**Crystals that contain nitrogen compared by volume per atom and longitudinal speed of sound**

For 6 crystals that contain nitrogen, the volume per atom and longitudinal speed of sound were calculated with PBE+rVV10L using VASP, and the results are collected below. Unlike the other columns, the mean atomic mass is not computed but simply read off from the formula.

<table>
<tr><th>crystal</th><th>structure</th><th>volume per atom (Å³)</th><th>longitudinal speed of sound (km/s)</th><th>mean atomic mass (u)</th></tr>
<tr><td>InN</td><td>rock salt</td><td>12.91</td><td>6.0</td><td>64</td></tr>
<tr><td>GaN</td><td>zinc blende</td><td>11.66</td><td>7.2</td><td>42</td></tr>
<tr><td>AlBAsN</td><td>R3m</td><td>12.57</td><td>8.2</td><td>32</td></tr>
<tr><td>ScN</td><td>rock salt</td><td>11.44</td><td>9.9</td><td>29</td></tr>
<tr><td>TiN</td><td>rock salt</td><td>9.52</td><td>10.0</td><td>31</td></tr>
<tr><td>AlN</td><td>rock salt</td><td>8.39</td><td>11.6</td><td>20</td></tr>
</table>

Crystals with a higher longitudinal speed of sound mostly have a smaller volume per atom. It does not hold for AlBAsN and GaN. Here the crystal with the higher longitudinal speed of sound, AlBAsN (8.2 km/s against 7.2 km/s), is also the one whose volume per atom is larger (12.57 Å³ against 11.66 Å³). Looking at the longitudinal speed of sound, InN is at the low end of the table with 6.0 km/s and AlN at the high end with 11.6 km/s.